Calculations with PBEsol in VASP gave the elastic constant C11 and volume per atom shown below for 13 crystals that contain silicon.

| crystal | C11 (GPa) | volume per atom (Å³) |
|---|---|---|
| SiGe2Sn3 (P3m1) | 89 | 28.061 |
| ZnCu2SiSe4 (I-42m) | 99 | 20.814 |
| Si2C (I-4m2) | 212 | 12.868 |
| Al2Si2O7 (Fd-3m) | 595 | 8.332 |
| Cu2HgSiTe4 (I-42m) | 76 | 27.376 |
| MgSiO3 (R3c) | 475 | 8.423 |
| Ti2SiGe (P-6m2) | 129 | 16.925 |
| Tl2SiF6 (Fm-3m) | 34 | 16.457 |
| Zr2SiN4 (spinel) | 415 | 11.694 |
| Si3C (P-3m1) | 157 | 14.478 |
| LuIn2Si (P4/mmm) | 117 | 20.988 |
| Ca2Si (antifluorite) | 85 | 29.791 |
| CoRuSi (half-Heusler) | 280 | 13.384 |

- Sorting by elastic constant C11 shows a tendency: a higher elastic constant C11 is usually paired with a smaller volume per atom.
- SiGe2Sn3 departs from the tendency relative to Tl2SiF6: a higher elastic constant C11 (89 GPa against 34 GPa) with a larger volume per atom (28.061 Å³ against 16.457 Å³).
- The extremes of elastic constant C11 are 595 GPa for Al2Si2O7 and 34 GPa for Tl2SiF6.